**Computed density and mean nearest-neighbour distance for a set of crystals of three elements**

Listed below are 15 crystals of three elements together with their density and mean nearest-neighbour distance, as calculated with PBE in CP2K 2026.2.

| crystal | structure | density (g/cm³) | mean nearest-neighbour distance (Å) |
|---|---|---|---|
| Ti2SiC | R-3m | 4.295 | 2.27 |
| GaAl3N4 | Pm-3m | 4.871 | 2.07 |
| GaIn3Bi4 | P-43m | 6.660 | 2.89 |
| NbAlMo2 | Heusler | 8.058 | 2.75 |
| ZrHfSe4 | I-4m2 | 6.063 | 2.66 |
| PtPbH6 | R-3m | 8.074 | 1.75 |
| HfTiN2 | P-3m1 | 9.514 | 2.22 |
| Si4PbC5 | I-4 | 5.383 | 1.93 |
| Li3NbTe4 | P-43m | 3.598 | 2.70 |
| Li2HfTa | Pmm2 | 8.065 | 2.82 |
| GaIn2Sb3 | Cc | 5.329 | 2.76 |
| Si4GeC | P-1 | 3.191 | 2.01 |
| Si4Ge3Sn | P2_1/m | 3.966 | 2.42 |
| Al3InN4 | P3m1 | 4.374 | 1.93 |
| Zr3HfO8 | Amm2 | 7.037 | 2.07 |

Of the crystals in the table, HfTiN2 has the highest density, at 9.514 g/cm³, and Si4GeC the lowest, at 3.191 g/cm³. No clear connection between the density and the mean nearest-neighbour distance emerges from these data.

The 4 crystals that contain hafnium have a mean density of 7.670 g/cm³, the others one of 5.254 g/cm³. It is instructive to look at NbAlMo2 and PtPbH6. Their density hardly differs (8.058 g/cm³, 8.074 g/cm³), but the mean nearest-neighbour distance of NbAlMo2 is 2.75 Å and that of PtPbH6 is 1.75 Å.